# Poisson's ratio and minimum direct gap of crystals that contain sodium

Listed below are 13 crystals that contain sodium with their Poisson's ratio and minimum direct gap, all calculated with r2SCAN using the unnamed plane-wave code.

<table>
<tr><th>crystal</th><th>structure</th><th>Poisson's ratio</th><th>minimum direct gap (eV)</th></tr>
<tr><td>NaMgF3</td><td>Cmcm</td><td>0.2723</td><td>7.914</td></tr>
<tr><td>ThNa2F6</td><td>P-62m</td><td>0.3150</td><td>7.366</td></tr>
<tr><td>K3NaS2O8</td><td>P-3m1</td><td>0.2455</td><td>6.466</td></tr>
<tr><td>K2Na3Cl5</td><td>I4/mmm</td><td>0.2591</td><td>5.639</td></tr>
<tr><td>NaNbO3</td><td>R3c</td><td>0.3080</td><td>3.330</td></tr>
<tr><td>Na4MgTe2Cl2</td><td>I4/mmm</td><td>0.2694</td><td>2.017</td></tr>
<tr><td>KNaAl2Te4</td><td>I422</td><td>0.2558</td><td>1.998</td></tr>
<tr><td>NaCoO2</td><td>R-3m</td><td>0.2310</td><td>1.875</td></tr>
<tr><td>NaSbSe2</td><td>R-3m</td><td>0.2430</td><td>1.169</td></tr>
<tr><td>Na2PdC2</td><td>P-3m1</td><td>0.3096</td><td>1.089</td></tr>
<tr><td>NaBiO3</td><td>R3c</td><td>0.2551</td><td>0.790</td></tr>
<tr><td>NaGaTe2</td><td>I4/mcm</td><td>0.3627</td><td>0.696</td></tr>
<tr><td>NaScZn4As4</td><td>P2/m</td><td>0.2446</td><td>0.361</td></tr>
</table>

In this set, the minimum direct gap does not follow the Poisson's ratio in any clear way. A similar Poisson's ratio does not imply a similar minimum direct gap: K2Na3Cl5 and KNaAl2Te4 have Poisson's ratios of 0.2591 and 0.2558 but minimum direct gaps of 5.639 eV and 1.998 eV. The values of Poisson's ratio span from 0.3627 for NaGaTe2 down to 0.2310 for NaCoO2. The calculations say nothing about whether each crystal can actually be made. Several of them are hypothetical.